**Table of density, effective electron mass and lattice parameter a for crystals of space group I-42m that contain oxygen**

Here we collect 10 crystals of space group I-42m that contain oxygen. For each, the density, effective electron mass and lattice parameter a were calculated with LDA, using the unnamed code.

```
crystal    density (g/cm³)  electron mass (mₑ)   a (Å)
SrHfAl2O6             7.08                1.11  5.1290
SrAl2SnO6             5.92                0.34  5.2081
SrZrAl2O6             5.58                1.22  5.1323
SrTiAl2O6             4.98                1.26  5.1162
SrCaPb2O6             7.64                0.18  5.7210
SrCaSn2O6             6.14                0.31  5.5405
SrCaHf2O6             7.57                0.87  5.5854
LaLuAl2O6             7.68                0.70  5.1873
CsRb2TaO8             5.26                1.10  7.0171
LuScAl2O6             6.64                1.12  5.0671
```

There is a general tendency for the lattice parameter a to be smaller in crystals whose effective electron mass is larger. Not every pair follows this. Although CsRb2TaO8 has a larger effective electron mass than SrAl2SnO6 (1.10 mₑ against 0.34 mₑ), its lattice parameter a is larger (7.0171 Å against 5.2081 Å).